## The transverse speed of sound, Young's modulus, bulk modulus and Poisson's ratio of crystals of space group C2/m

Using UPET 0.3.1 and PET-OMat-S, we obtained the transverse speed of sound, Young's modulus, bulk modulus and Poisson's ratio of 9 crystals of space group C2/m, listed in the table that follows.

| crystal | transverse speed of sound (km/s) | Young's modulus (GPa) | bulk modulus (GPa) | Poisson's ratio |
|---|---|---|---|---|
| Na2CoRuO4 | 2.9 | 109.01 | 93.56 | 0.306 |
| YS2 | 2.8 | 75.91 | 68.98 | 0.317 |
| ZnCd2C3N6 | 2.4 | 71.35 | 90.10 | 0.368 |
| Mg5SeS4 | 4.1 | 119.13 | 71.41 | 0.222 |
| Li3TiAl2O6 | 4.6 | 184.73 | 132.79 | 0.268 |
| MnCoPd2 | 2.5 | 155.03 | 139.11 | 0.314 |
| TiAl6Ni | 3.6 | 127.80 | 104.44 | 0.296 |
| Na2In3AgS6 | 2.2 | 58.34 | 49.43 | 0.303 |
| TaNb2P3 | 2.6 | 146.07 | 164.47 | 0.352 |

The transverse speed of sound and the Poisson's ratio largely run against each other here: a higher transverse speed of sound usually comes with a lower Poisson's ratio. One departure concerns YS2 and Na2In3AgS6. With 2.8 km/s, YS2 has a higher transverse speed of sound than Na2In3AgS6 with 2.2 km/s, but its Poisson's ratio is higher: 0.317 compared with 0.303. The Poisson's ratio ranges from 0.222 for Mg5SeS4 to 0.368 for ZnCd2C3N6. Splitting the table, we find a mean Poisson's ratio of 0.281 for the 3 crystals that contain sulfur and of 0.317 for all others.